**Bulk modulus, longitudinal speed of sound, shear modulus and density for a set of crystals that contain vanadium**

This table collects bulk modulus, longitudinal speed of sound, shear modulus and density for 9 crystals that contain vanadium, each calculated with PET-OMAD-S in UPET 0.3.1.

```
crystal	structure	bulk modulus (GPa)	longitudinal speed of sound (km/s)	shear modulus (GPa)	density (g/cm³)
Hf2VB6	R-3m	239.8	7.38	212	9.6
Zr2VB6	R-3m	241.6	9.35	205	5.9
NbV2B6	R-3m	252.8	9.46	202	5.8
TaNbVC3	I4mm	287.2	7.25	164	9.6
V2WMoSi8	Cmm2	192.1	7.77	150	6.5
ZrTi2VN2	Amm2	208.4	8.03	129	5.9
Zr2VN3	P-3m1	247.1	7.56	122	7.2
V3Ir	Pm-3n	235.2	5.95	111	10.8
ZrHfV2Re2	Pmma	181.4	4.39	45	12.5
```

Crystals with a higher density mostly have a lower longitudinal speed of sound. The density is highest for ZrHfV2Re2 and lowest for NbV2B6, at 12.5 g/cm³ and 5.8 g/cm³ respectively. These results say nothing about whether every crystal here can be made. Some are known only on paper.